What follows are the calculated density and volume per atom of 19 crystals of space group I4_1/amd. The method was r2SCAN, and the program was VASP 6.6.1. The calculations did not produce the mean atomic mass. It follows from the formula of each crystal.

| crystal | mean atomic mass (u) | density (g/cm³) | volume per atom (Å³) |
|---|---|---|---|
| Ru | 101 | 11.01 | 15.2 |
| Tl | 204 | 10.75 | 31.6 |
| Mo | 96 | 9.49 | 16.8 |
| Sn | 119 | 7.15 | 27.6 |
| Cr | 52 | 7.13 | 12.1 |
| Fe | 56 | 7.10 | 13.1 |
| Sb | 122 | 6.95 | 29.1 |
| In | 115 | 6.94 | 27.5 |
| Zn | 65 | 6.58 | 16.5 |
| Ga | 70 | 6.21 | 18.7 |
| V | 51 | 6.13 | 13.8 |
| SnO2 | 50 | 6.11 | 13.7 |
| SnSe2 | 92 | 5.26 | 29.1 |
| ZrSiO4 | 31 | 4.63 | 10.9 |
| Br | 80 | 4.41 | 30.1 |
| Si | 28 | 3.06 | 15.2 |
| Sr | 88 | 2.62 | 55.5 |
| Al | 27 | 2.39 | 18.7 |
| B | 11 | 2.18 | 8.2 |

The volume per atom spans a range from 8.2 Å³ for B to 55.5 Å³ for Sr. Look down the table, and a pattern appears. A larger volume per atom generally goes with a higher mean atomic mass. Compare Al with Fe. The volume per atom is 18.7 Å³ for Al and 13.1 Å³ for Fe. The mean atomic mass is 27 u for Al and 56 u for Fe. So Al has the larger volume per atom but the lower mean atomic mass.